For 8 crystals that contain oxygen, the band gaps given below were calculated at the AM05 level using Quantum ESPRESSO 7.5. All calculations start from geometries previously relaxed with PBEsol. Mean atomic mass is included as a quantity fixed by the formula, independent of the calculations.

```
crystal            structure  mean atomic mass (u)  band gap (eV)
Sr3Ir2O7              I4/mmm                    63            0.0
LiTi2O4               spinel                    24            0.0
CdFe2O4             I4_1/amd                    41            0.0
TiGeO4                  Pmma                    31            2.2
Ba3Ti2SnO9              Pmm2                    51            2.3
AlGa2InO6                 R3                    38            2.6
CdCO3                   R-3c                    34            2.8
SrHfO3      cubic perovskite                    63            3.7
```

Within this set, the band gap shows no consistent dependence on the mean atomic mass.